**Calculated maximum zone-centre phonon frequency without LO shift and lattice parameter a of crystals with the zinc-blende structure that contain nitrogen**

Using PW91 in VASP, we calculated the maximum zone-centre phonon frequency without LO shift and lattice parameter a of 6 crystals with the zinc-blende structure that contain nitrogen, and the results are collected in the table below. Mean atomic masses come straight from the formulae rather than from the calculations.

| crystal | max. phonon at Γ, no LO shift (cm⁻¹) | a (Å) | mean atomic mass (u) |
|---|---|---|---|
| TaN | 390 | 4.7650 | 97.48 |
| NbN | 417 | 4.7640 | 53.46 |
| ZrN | 464 | 4.9710 | 52.62 |
| GaN | 516 | 4.5478 | 41.87 |
| VN | 523 | 4.4319 | 32.47 |
| AlN | 638 | 4.3996 | 20.49 |

- On the whole, crystals with a larger lattice parameter a also have a higher mean atomic mass, though the rule is not strict.
- One pair that breaks the pattern is ZrN and TaN. Although ZrN has a larger lattice parameter a (4.9710 Å, compared with 4.7650 Å for TaN), its mean atomic mass is lower (52.62 u, compared with 97.48 u).
- Of all the crystals here, ZrN has the largest lattice parameter a, at 4.9710 Å, and AlN the smallest lattice parameter a, at 4.3996 Å.